### Table: change in volume per atom and distance to the site's neighbours, point defects in crystals that contain calcium

Below are 13 point defects in crystals that contain calcium with their change in volume per atom and distance to the site's neighbours. All values were calculated in SevenNet 0.13.0 at the SevenNet-l3i5 level.

```
crystal   crystal structure                                                              defect  change in volume (%)  mean distance to neighbours (Å)
Ca2AuN                 Cmcm                                                            12.5% Ti                 -3.30                           1.8812
CaSiSnO5               C2/c                                          Ge-doped, cell of 32 atoms                 -3.02                           1.9440
Ca2AuAs                Immm                       25% Na, −3% biaxial strain in the (110) plane                 -2.21                           3.2836
CaLaCd2             Heusler                                                              25% Sc                 -2.10                           3.2415
Ca2LiMg             Heusler                                          Cu-doped, cell of 32 atoms                 -1.97                           3.2445
Ca4P2O                 Fmmm  F-doped, +1.5% biaxial strain in the (110) plane, cell of 35 atoms                 -0.18                           2.3028
CsCaYTe3               Cmcm                                          Bi-doped, cell of 36 atoms                  0.33                           3.1652
CaSnO3     cubic perovskite                                           K-doped, cell of 40 atoms                  0.54                           3.0177
CaNi2           cubic Laves                                                            6.25% Mn                  1.24                           2.5112
CaAl2Si2              P-3m1                                                              25% Ga                  2.01                           2.5945
CaCu2O3                Pmmn                                          Al-doped, cell of 24 atoms                  2.09                           1.8182
Ca2NiN2              I4/mmm                                          As-doped, cell of 30 atoms                  4.83                           2.1375
SrCaO2                 R-3m                                           P-doped, cell of 28 atoms                  4.94                           2.7553
```

The distance to the site's neighbours does not follow the change in volume per atom in any obvious way across these crystals. Of all entries, P-doped SrCaO2 shows the largest change in volume per atom (4.94 %) and Ca2AuN with 12.5% Ti the smallest (-3.30 %).